This table collects calculated gap between filled and empty levels, outward shift of the neighbours and defect formation energy for 10 point defects in crystals that contain molybdenum, obtained with r2SCAN+D3(BJ) as implemented in VASP.

```
crystal	crystal structure	defect	gap between filled and empty levels (eV)	mean outward shift of neighbours (Å)	defect formation energy (eV)
W2Mo2Se3S5	P3m1	Se-on-S antisite (site 3 of 5), cell of 36 atoms	0.88	0.04	0.513
Mo4TeSeS6	Cm	S-on-Mo antisite (site 4 of 4), cell of 24 atoms	0.06	0.11	5.354
WMoS4	P-6m2	W vacancy, cell of 23 atoms	0.00	0.02	6.605
WMoSe2S2	Cm	Se vacancy (site 2 of 4), cell of 23 atoms	0.38	-0.05	3.095
Mo2Se3S	P3m1	S vacancy, cell of 23 atoms	0.09	-0.02	3.652
W3MoS8	Pmm2	S vacancy (site 3 of 4), cell of 23 atoms	0.54	-0.04	3.528
Mo4Se7S	P3m1	Se vacancy (site 1 of 7), cell of 35 atoms	0.39	-0.03	3.118
W3MoSe5S3	P3m1	S vacancy (site 3 of 3), cell of 35 atoms	0.08	-0.02	3.825
Mo4Se3S5	Cm	Se-on-S antisite (site 4 of 5), cell of 24 atoms	0.94	0.02	0.439
Mo2TeSeS2	P3m1	Mo vacancy (next to 3 S and 3 Se), cell of 23 atoms	0.00	0.00	5.949
```

On the whole, the defect formation energy runs against the gap between filled and empty levels, with a larger gap between filled and empty levels usually accompanied by a lower defect formation energy. Compared with the Se vacancy in WMoSe2S2, the S vacancy in W3MoS8 has the larger gap between filled and empty levels (0.54 eV against 0.38 eV), but its defect formation energy, 3.528 eV, is higher than the 3.095 eV of the Se vacancy in WMoSe2S2.

Only neutral defects are considered. The energies take the pure elements as the source and sink of exchanged atoms.